**Table of density of states near the Fermi level and defect formation energy: carbon interstitials**

The table lists density of states near the Fermi level and defect formation energy for 11 carbon interstitials. All values were calculated with LDA in VASP.

| crystal | crystal structure | defect | DOS within 0.4 eV of the Fermi level (states/eV per atom) | defect formation energy (eV) |
|---|---|---|---|---|
| Ru | fcc | C interstitial, cell of 28 atoms | 0.93 | 0.4 |
| Hf3Cu4Ge2 | P-62m | C interstitial, cell of 28 atoms | 0.31 | 0.5 |
| Mo2BC | R-3m | C interstitial, cell of 29 atoms | 0.51 | 1.8 |
| WSi2 | I4/mmm | C interstitial, cell of 28 atoms | 0.16 | 4.7 |
| WMoN2 | P3m1 | C interstitial, cell of 37 atoms | 0.45 | 1.1 |
| TiAlWC | P-3m1 | C interstitial, cell of 33 atoms | 0.38 | 1.2 |
| WMo3N2 | Pmm2 | C interstitial, cell of 25 atoms | 0.53 | 0.7 |
| HfN | rock salt | C interstitial, cell of 33 atoms | 0.26 | 4.6 |
| Ni | fcc | C interstitial, cell of 28 atoms | 1.49 | 0.7 |
| Cu | fcc | C interstitial, cell of 28 atoms | 0.31 | 2.9 |
| NbW2C2N | P3m1 | C interstitial, cell of 25 atoms | 0.23 | 4.2 |

Of all entries, the C interstitial in Ni shows the highest density of states near the Fermi level (1.49 states/eV per atom) and the C interstitial in WSi2 the lowest (0.16 states/eV per atom). Density of states near the Fermi level and defect formation energy tend to move in opposite directions. A higher density of states near the Fermi level usually comes with a lower defect formation energy. The C interstitial in Mo2BC and the C interstitial in Hf3Cu4Ge2 go against this. The C interstitial in Mo2BC has the higher density of states near the Fermi level (0.51 states/eV per atom against 0.31 states/eV per atom), yet its defect formation energy is higher: 1.8 eV against 0.5 eV.

The defects are neutral. Their energies refer to atoms exchanged with the pure elements.